# Electron affinity, ionisation energy and minimum direct gap of films with (001) faces

Below you'll find electron affinity, ionisation energy and minimum direct gap for 8 films with (001) faces. These are calculated values. I used VASP with r2SCAN+rVV10. The structures were relaxed first, with PBEsol. These calculations used them as they were.

| crystal | crystal structure | film | electron affinity (eV) | ionisation energy (eV) | minimum direct gap (eV) |
|---|---|---|---|---|---|
| TiGe2O6(001) | C2 | 17.3 Å | 4.545 | 8.75 | 4.30 |
| Al2Ge2O7(001) | C2/c | 13.7 Å | 4.285 | 8.31 | 4.03 |
| LuNbO4(001) | P2/c | 7.8 Å | 3.715 | 7.58 | 3.90 |
| TiO2(001) | Pbcn | 12.2 Å | 4.404 | 7.22 | 2.83 |
| CsI3(001) | Pnma | 10.1 Å | 4.009 | 6.16 | 2.16 |
| AgCl(001) | – | 11 Å, Ag at the surface | 4.063 | 5.62 | 2.69 |
| Ge(001) | diamond | 8.5 Å, H-capped | 3.409 | 4.97 | 1.56 |
| PbS(001) | rock salt | 17.7 Å | 3.275 | 4.51 | 1.24 |

Crystals with a higher ionisation energy mostly have a larger minimum direct gap as well. It's a tendency, not a rule. The trend breaks for CsI3(001) and AgCl(001). Their ionisation energies are 6.16 eV and 5.62 eV, their minimum direct gaps 2.16 eV and 2.69 eV. So CsI3(001) has the higher ionisation energy but a smaller minimum direct gap. The mean minimum direct gap is 3.77 eV for the 4 crystals that contain oxygen. For all others it is 1.91 eV.